The table lists the effective hole mass and lattice parameter a of 11 crystals of space group P3m1 that contain tellurium, all calculated with r2SCAN+D3(BJ) in GPAW 26.7.0.

```
crystal       hole mass (mₑ)   a (Å)
ScSbTe3                0.728  4.3317
ScInTe3                0.625  4.3249
ScAlTe3                0.532  4.1371
Al2TeSe                0.428  3.9149
Ga6In2Te3Se5           0.285  3.9410
Al2Ga6TeSe7            0.283  3.7942
Ga4Te3Se               0.251  3.9924
Ga2In2TeSe3            0.223  3.9588
Ga3InTe4               0.223  4.1208
GaIn3Te4               0.193  4.2443
In2TeSe                0.176  4.1633
```

The effective hole mass ranges from 0.176 mₑ for In2TeSe to 0.728 mₑ for ScSbTe3. The effective hole mass does not follow the lattice parameter a in any clear way within this set. The 3 crystals that contain scandium have a mean effective hole mass of 0.628 mₑ, the others one of 0.258 mₑ.